### Films that contain potassium: band gap, mean nearest-neighbour distance and electron affinity

The following table reports calculated band gap, mean nearest-neighbour distance and electron affinity for 10 films that contain potassium. The calculations were made with r2SCAN, and VASP was used throughout.

```
crystal          crystal structure    film  band gap (eV)  mean nearest-neighbour distance (Å)  electron affinity (eV)
KSeCN(010)                    Pbcm  10.0 Å          4.252                                 1.75                     1.6
KTcO4(001)                  I4_1/a   9.4 Å          3.798                                 1.89                     4.1
KIO3(11-20)                    R3m  12.3 Å          3.476                                 2.00                     2.7
KYS2(11-20)                   R-3m   8.1 Å          2.913                                 2.76                     2.0
K2S3(100)                   Cmc2_1   7.2 Å          2.027                                 2.49                     2.8
KZnP(11-20)               P6_3/mmc   6.1 Å          1.435                                 2.56                     2.6
KBiS2(11-20)                  R-3m   6.2 Å          0.993                                 2.86                     3.3
KMgBi(100)                  P4/nmm  12.2 Å          0.811                                 3.14                     2.8
KMgNiIO6(11-20)               P312  10.4 Å          0.521                                 1.95                     5.5
KCdSb(100)                  P4/nmm  19.2 Å          0.514                                 3.13                     2.8
```

Of the crystals in the table, KMgBi(100) has the largest mean nearest-neighbour distance, at 3.14 Å, and KSeCN(010) the smallest, at 1.75 Å. A tendency is apparent: the band gap is mostly smaller in those crystals where the mean nearest-neighbour distance is larger. The tendency does not hold for KYS2(11-20) and KMgNiIO6(11-20). With a mean nearest-neighbour distance of 2.76 Å, KYS2(11-20) lies above KMgNiIO6(11-20) at 1.95 Å, yet the band gap of KYS2(11-20) is larger, with 2.913 eV against 0.521 eV.